# Crystals that contain oxygen: Poisson's ratio, Young's modulus and transverse speed of sound

Here are 8 crystals that contain oxygen with their Poisson's ratio, Young's modulus and transverse speed of sound. The values were calculated with MACE-MPA-0, using MACE.

```
crystal      structure  Poisson's ratio  Young's modulus (GPa)  transverse speed of sound (km/s)
CaZn2CdO4         Amm2           0.3974                   57.0                              2.09
Ca2GaOsO6        Fm-3m           0.3337                  163.8                              3.18
ErNbO2            R-3m           0.3173                  285.0                              3.31
BaSrBi4O12        P2/m           0.3173                   68.5                              2.00
Sc3InO6             Pc           0.2963                  201.7                              4.01
Ba4BiPO           I4mm           0.2950                   41.4                              1.73
BaSrCa2Sb2O       Imm2           0.2471                   56.6                              2.25
Sr3PbO           Pm-3m           0.1987                   80.7                              2.41
```

On the whole, the transverse speed of sound goes up with the Young's modulus: where the Young's modulus is higher, the transverse speed of sound is mostly higher too. Compare BaSrBi4O12 with BaSrCa2Sb2O: the Young's modulus is 68.5 GPa for BaSrBi4O12 and 56.6 GPa for BaSrCa2Sb2O, so BaSrBi4O12 has the higher Young's modulus. Even so, its transverse speed of sound of 2.00 km/s is lower than the 2.25 km/s of BaSrCa2Sb2O. The Young's modulus is highest for ErNbO2 (285.0 GPa) and lowest for Ba4BiPO (41.4 GPa). Keep in mind that calculations like these don't tell us whether all of these crystals can actually be made. Some of them exist only on paper.